Below are 12 crystals of three elements with their density and volume per atom, as calculated using the chgnet package with CHGNet 0.3.0. The mean atomic mass is not a calculated result. It follows directly from the formula.

| crystal | structure | density (g/cm³) | volume per atom (Å³) | mean atomic mass (u) |
|---|---|---|---|---|
| Si2GeN4 | Imma | 4.82 | 9.089 | 26.40 |
| TiNiO3 | R-3 | 4.95 | 10.377 | 30.91 |
| Nb3CrN4 | Imm2 | 7.64 | 10.503 | 48.34 |
| CoPdO2 | R-3m | 7.61 | 10.765 | 49.34 |
| Hf3SnO8 | Cmmm | 9.86 | 10.978 | 65.18 |
| ZrHfO4 | R-3m | 8.30 | 11.124 | 55.62 |
| HfSn3O8 | Cmmm | 8.17 | 11.229 | 55.22 |
| Cr3SnN | Pm-3m | 7.90 | 12.143 | 57.74 |
| LuIr2Si2 | I4/mmm | 12.55 | 16.292 | 123.12 |
| YAgO2 | P6_3/mmc | 5.57 | 17.048 | 57.19 |
| Hf4CoP | P4/mcc | 12.24 | 18.182 | 133.98 |
| ZrHfSe4 | P4/mmm | 6.86 | 23.642 | 97.60 |

As a general tendency, a higher mean atomic mass goes with a larger volume per atom in this table. One exception: Hf3SnO8 has the higher mean atomic mass (65.18 u against 55.22 u for HfSn3O8), yet its volume per atom (10.978 Å³) is smaller than that of HfSn3O8 (11.229 Å³). The 3 crystals that contain nitrogen have a mean volume per atom of 10.578 Å³. The others average 14.404 Å³.